**Density of states near the Fermi level and maximum atomic spin moment in a set of point defects in crystals that contain manganese**

Here we look at 16 point defects in crystals that contain manganese. Their density of states near the Fermi level and maximum atomic spin moment were calculated with PBE in CP2K 2026.2 and are given in the table. Before these calculations, the structures were relaxed with a different method, PBEsol.

| crystal | crystal structure | defect | DOS within 0.4 eV of the Fermi level (states/eV per atom) | max. spin moment of an atom (μB) |
|---|---|---|---|---|
| MnAl2Mo3 | P4mm | Mn vacancy, cell of 23 atoms | 0.76 | 0.00 |
| LaMn2Ge2 | I4/mmm | In-doped, cell of 25 atoms | 0.70 | 2.61 |
| TaMnSi | P-62m | Ge-doped, cell of 27 atoms | 0.67 | 0.95 |
| MnNi | CsCl type | 25% Pt | 0.66 | 3.88 |
| La2Mn3Ir3Ge4 | P2/m | 25% In | 0.63 | 3.27 |
| Mn2CdSi | P4/mmm | 25% In | 0.62 | 2.61 |
| LaMn2Si2 | I4/mmm | 10% Sb, −1.5% biaxial strain in the (001) plane | 0.58 | 2.19 |
| MnAlIn | Fmmm | 12.5% Ge | 0.58 | 2.29 |
| ScMnSi | P-62m | 16.7% As | 0.55 | 2.51 |
| Na2Mn2CS | P4mm | C-on-S antisite, cell of 24 atoms | 0.53 | 1.85 |
| LiMnAs | P4/nmm | 25% Sn | 0.50 | 2.48 |
| Na2Mn2SbAs | P4mm | 25% Cu | 0.50 | 4.23 |
| MnCoP | Pnma | 25% S | 0.48 | 2.88 |
| TaMnAl10 | P312 | Al vacancy (site 2 of 5), cell of 35 atoms | 0.40 | 1.30 |
| MnB2 | P6/mmm | Mn-on-B antisite, cell of 24 atoms | 0.40 | 2.26 |
| LiMg6MnO8 | P4/mmm | O vacancy (next to 2 Li and 4 Mg), cell of 31 atoms | 0.12 | 4.39 |

Of the crystals in the table, the Mn vacancy in MnAl2Mo3 has the highest density of states near the Fermi level, at 0.76 states/eV per atom, and the O vacancy in LiMg6MnO8 has the lowest density of states near the Fermi level, at 0.12 states/eV per atom. The density of states near the Fermi level does not follow the maximum atomic spin moment in any obvious direction for this set.